**Lattice parameter a and density of states near the Fermi level for a set of crystals with the antifluorite structure**

Below are the lattice parameter a and density of states near the Fermi level of 18 crystals with the antifluorite structure. All values were calculated with LDA, using CP2K 2026.2.

| crystal | a (Å) | DOS within 0.2 eV of the Fermi level (states/eV per atom) |
|---|---|---|
| Mg2Sn | 6.70 | 0.097 |
| Zn2Ge | 5.87 | 0.203 |
| Cd2Ge | 6.43 | 0.241 |
| Al2Cu | 5.68 | 0.273 |
| Sn2C | 6.21 | 0.289 |
| In2Cu | 6.21 | 0.326 |
| Hg2Sn | 6.81 | 0.342 |
| Hg2Ge | 6.51 | 0.352 |
| Ag2Sn | 6.35 | 0.373 |
| Mg2Ni | 6.04 | 0.382 |
| Al2Ni | 5.56 | 0.417 |
| Mg2Zn | 6.36 | 0.456 |
| Mg2Cd | 6.63 | 0.464 |
| Si2Sn | 6.41 | 0.561 |
| Al2Co | 5.54 | 0.604 |
| Mg2Sb | 6.92 | 0.645 |
| Al2Mo | 5.96 | 1.219 |
| Cu2O | 5.03 | 1.318 |

Highest value of density of states near the Fermi level: Cu2O, 1.318 states/eV per atom. Lowest value: Mg2Sn, 0.097 states/eV per atom. Between the lattice parameter a and the density of states near the Fermi level there is no clear relation in this data. The values Zn2Ge 0.203 states/eV per atom, Cd2Ge 0.241 states/eV per atom, Hg2Ge 0.352 states/eV per atom show the density of states near the Fermi level rising at every step down the group.